### Volume per atom and density of crystals that contain selenium

The table lists 15 crystals that contain selenium together with their volume per atom and density, as calculated with SevenNet-0+D3(BJ) in SevenNet. The mean atomic mass in the table follows from the formula alone, so no calculation was needed for it.

| crystal | structure | volume per atom (Å³) | mean atomic mass (u) | density (g/cm³) |
|---|---|---|---|---|
| Mg4CdSe5 | I-4m2 | 26.478 | 60.4 | 3.79 |
| CdHg5Se3S3 | Pm | 27.636 | 120.7 | 7.25 |
| P2Se3 | P2_1/c | 24.158 | 59.8 | 4.11 |
| CuSe2O5 | C2/c | 13.494 | 37.7 | 4.64 |
| MgSe | zinc blende | 25.923 | 51.6 | 3.31 |
| Ga2TeSe | R3m | 27.108 | 86.5 | 5.30 |
| InSe | P-6m2 | 29.729 | 96.9 | 5.41 |
| ZnBe3SeO3 | Pm | 11.105 | 27.4 | 4.10 |
| Zn2Cd2SeS3 | R3m | 22.973 | 66.3 | 4.80 |
| ZnIn2Se4 | I-42m | 26.902 | 87.3 | 5.39 |
| GaIn3Te2Se2 | P3m1 | 31.140 | 103.4 | 5.51 |
| Ba2InSbSe5 | Cmc2_1 | 29.830 | 100.7 | 5.60 |
| ZrSnSe3S | Cm | 24.098 | 79.8 | 5.50 |
| ZnIn2Se4 | Ama2 | 26.776 | 87.3 | 5.41 |
| Cd5SeS4 | Imm2 | 25.910 | 76.9 | 4.93 |

At the top end of the density column is CdHg5Se3S3 (7.25 g/cm³), and at the bottom end is MgSe (3.31 g/cm³). On the whole, the density follows the mean atomic mass upward, although some crystals may not fit the trend. A case that breaks the pattern is Mg4CdSe5 next to CuSe2O5. Its mean atomic mass is higher, 60.4 u compared with 37.7 u, and still its density is lower, 3.79 g/cm³ compared with 4.64 g/cm³. Mg4CdSe5 ends up less dense than CuSe2O5 despite its heavier atoms, because its volume per atom is 26.478 Å³ while that of CuSe2O5 is 13.494 Å³. The extra room per atom is enough to account for it. If we take only the 4 crystals that contain sulfur, their mean density is 5.62 g/cm³, while the rest of the table averages 4.78 g/cm³.